### Table of work function, mean nearest-neighbour distance and surface energy for films that contain zirconium

Here are 12 films that contain zirconium with their work function, mean nearest-neighbour distance and surface energy. Every value comes from a PBEsol calculation run in VASP.

| crystal | crystal structure | film | work function (eV) | mean nearest-neighbour distance (Å) | surface energy (J/m²) |
|---|---|---|---|---|---|
| CsZr2As2(100) | I4/mmm | 6.8 Å | 3.40 | 2.857 | 0.974 |
| ZrC(001) | rock salt | 18.7 Å | 4.13 | 2.298 | 1.794 |
| ZrSb(001) | P2_13 | 5.6 Å | 4.48 | 2.940 | 0.721 |
| ZrPtSi(110) | half-Heusler | 6.4 Å | 3.96 | 2.528 | 2.188 |
| ZrTiN2(110) | P4/mmm | 11.0 Å | 2.49 | 2.146 | 1.436 |
| ZrHfC2(110) | P4/mmm | 4.6 Å | 3.11 | 2.202 | 1.972 |
| Zr5C2N3(100) | C2/m | 14.6 Å | 2.66 | 2.215 | 2.069 |
| ScZrGa2(110) | Pmmm | 7.2 Å | 4.06 | 2.817 | 1.432 |
| Zr2NbCN2(010) | Imm2 | 4.5 Å | 2.77 | 2.160 | 1.652 |
| ZrWSi2(010) | Pmc2_1 | 5.0 Å | 4.06 | 2.512 | 2.093 |
| ZrTiSi4(110) | C2/m | 10.5 Å | 3.25 | 2.483 | 2.055 |
| ZrHf2C3(001) | Immm | 9.8 Å | 3.58 | 2.219 | 3.894 |

ZrSb(001) has the largest mean nearest-neighbour distance in the table, at 2.940 Å, and ZrTiN2(110) the smallest, at 2.146 Å. The mean nearest-neighbour distance generally follows the work function. Crystals with a larger work function mostly show a larger mean nearest-neighbour distance, even if not all of them do. The trend does not hold for ZrC(001) and CsZr2As2(100). With 4.13 eV against 3.40 eV, ZrC(001) is the one whose work function is larger, but its mean nearest-neighbour distance is smaller (2.298 Å against 2.857 Å).